**Calculated elastic constant C13, bulk modulus and band gap for crystals that contain barium**

The values in the following table, the elastic constant C13, bulk modulus and band gap of 13 crystals that contain barium, were obtained from PBE calculations in VASP.

```
crystal    structure  C13 (GPa)  bulk modulus (GPa)  band gap (eV)
CsBaBr2Cl     P4/mmm          4                15.3           4.13
Ba2ZrNbO6     P4/mmm         87               157.9           0.00
BaAgBi      P6_3/mmc         16                33.4           0.00
BaSrF4        P4/mmm         39                58.8           6.42
BaMg2P2        P-3m1         27                51.3           1.13
BaCu2Se2      I4/mmm         39                55.7           0.48
BaSc2B2O7        R32         52                68.8           4.24
BaPbF4          R-3m         46                60.2           4.72
K2BaS2         P-3m1         18                25.0           2.67
Ba2TaInO6     P4/mmm         75               135.5           0.81
BaYbPBr          R3m         19                31.1           1.39
BaLi2Se2      I4/mmm         21                37.5           1.73
BaNa2S2        P-3m1         23                34.2           2.95
```

The elastic constant C13 and the bulk modulus largely go together: a higher elastic constant C13 usually comes with a higher bulk modulus. One exception is K2BaS2, which has a higher elastic constant C13 than BaAgBi (18 GPa against 16 GPa) but a lower bulk modulus (25.0 GPa against 33.4 GPa). Among these crystals, CsBaBr2Cl has the lowest elastic constant C13, 4 GPa, and Ba2ZrNbO6 the highest, 87 GPa. A mean elastic constant C13 of 71 GPa belongs to the 3 crystals that contain oxygen, and one of 25 GPa to all the others.

Calculations like these cannot confirm that every one of these crystals is obtainable, and a number of them exist only on paper.